**Table of calculated Young's modulus and minimum optical phonon frequency for crystals of space group Pmm2**

We calculated the Young's modulus and minimum optical phonon frequency of 19 crystals of space group Pmm2 using PET-MAD-S 1.6 as implemented in UPET, and the results are collected in the following table.

| crystal | Young's modulus (GPa) | min. optical phonon at Γ (cm⁻¹) |
|---|---|---|
| MgCdHg2S4 | 40 | 23 |
| GaIn5BiP5 | 68 | 26 |
| NaY2Zn8In | 72 | 38 |
| Ga2In2Sb3As | 65 | 46 |
| Si5Ge8Sn3 | 96 | 46 |
| Ca2Li2SbAs | 64 | 48 |
| AlIn3SbAs3 | 65 | 50 |
| HfSi3Ge2C2 | 104 | 52 |
| AlInBiP | 65 | 56 |
| InCuAg2 | 77 | 64 |
| Ca2Li2AsP | 76 | 68 |
| InAuPdPt | 123 | 75 |
| Ti3Nb3Ga2 | 124 | 78 |
| GaBSbAs | 132 | 103 |
| Ge5C3 | 230 | 112 |
| Nb4CN3 | 452 | 121 |
| Si3SnC4 | 361 | 172 |
| HfTi2VN4 | 446 | 188 |
| TiWC2 | 424 | 189 |

The minimum optical phonon frequency ranges from 23 cm⁻¹ for MgCdHg2S4 to 189 cm⁻¹ for TiWC2. A higher minimum optical phonon frequency is mostly found in crystals whose Young's modulus is also higher. Not all pairs follow the trend. For Si5Ge8Sn3, the Young's modulus is higher than for AlInBiP (96 GPa against 65 GPa), while the minimum optical phonon frequency of Si5Ge8Sn3 (46 cm⁻¹) is lower than that of AlInBiP (56 cm⁻¹). With Young's moduli of 452 GPa and 446 GPa, Nb4CN3 and HfTi2VN4 are nearly alike in this respect, whereas their minimum optical phonon frequencies, 121 cm⁻¹ and 188 cm⁻¹, are clearly not. For the 3 crystals that contain titanium, the mean minimum optical phonon frequency amounts to 152 cm⁻¹, whereas the other crystals have a mean of 69 cm⁻¹.